## Computed values of density, mean nearest-neighbour distance and formation energy for crystals of the Cu3Au type

For 13 crystals of the Cu3Au type, the density, mean nearest-neighbour distance and formation energy were computed at the PW91 level with SIESTA. The results are collected in the table. No calculation is required for the mean atomic mass, which is determined by the formula.

```
crystal  density (g/cm³)  mean atomic mass (u)  mean nearest-neighbour distance (Å)  formation energy (eV/atom)
Mn3Si              6.885                    48                                2.543                       -0.21
Ni3Si              7.866                    51                                2.479                       -0.46
Ti3Au              8.366                    85                                2.881                       -0.24
FePd3             10.571                    94                                2.752                       -0.13
Cu3Ir             12.603                    96                                2.613                        0.13
Cu3Au             11.914                    97                                2.673                       -0.03
AuPd3             13.416                   129                                2.827                       -0.04
CuIr3             18.922                   160                                2.708                        0.22
FePt3             17.707                   160                                2.770                       -0.22
CaBi3              8.797                   167                                3.544                       -0.42
AgAu3             15.931                   175                                2.953                       -0.05
SrBi3              8.993                   179                                3.600                       -0.51
AuPt3             19.934                   196                                2.845                        0.07
```

The largest mean nearest-neighbour distance in the table is found for SrBi3 (3.600 Å), the smallest for Ni3Si (2.479 Å). Crystals with a higher mean atomic mass tend to have a larger mean nearest-neighbour distance as well. This tendency is not followed by CuIr3 and Ti3Au. Although CuIr3 has the higher mean atomic mass (160 u against 85 u), its mean nearest-neighbour distance is smaller (2.708 Å against 2.881 Å). AuPt3 and CaBi3 also depart from the tendency. Although a higher mean atomic mass is found for AuPt3 (196 u against 167 u), its mean nearest-neighbour distance is smaller, with 2.845 Å against 3.544 Å for CaBi3.